## Computed work function and density of states near the Fermi level across films that contain titanium

Below you'll find work function and density of states near the Fermi level of 7 films that contain titanium, as calculated with WC in SIESTA 5.4.2. Before these runs, all structures were relaxed with PBE.

```
crystal	crystal structure	film	work function (eV)	DOS within 0.2 eV of the Fermi level (states/eV per atom)
TiNbO4(010)	Cmmm	3.4 Å	5.161	0.581
ZrTiSi2(100)	Pmn2_1	5.6 Å	3.691	0.543
TiNb3C2N2(11-20)	P-6m2	6.1 Å	3.639	0.560
TiTaSi4(110)	C2/m	6.9 Å	3.466	0.617
Ti2CN(11-20)	R-3m	9.1 Å	3.373	0.465
TiN(110)	rock salt	7.5 Å	2.897	0.480
Ti3CN2(001)	Immm	13.6 Å	2.702	0.391
```

There is a tendency for work function and density of states near the Fermi level to rise together: where the work function is larger, the density of states near the Fermi level is usually higher too. Against the tendency, ZrTiSi2(100) and TiTaSi4(110) stand the other way round in density of states near the Fermi level: ZrTiSi2(100) has the larger work function (3.691 eV vs. 3.466 eV), but a density of states near the Fermi level of 0.543 states/eV per atom, which is lower than 0.617 states/eV per atom.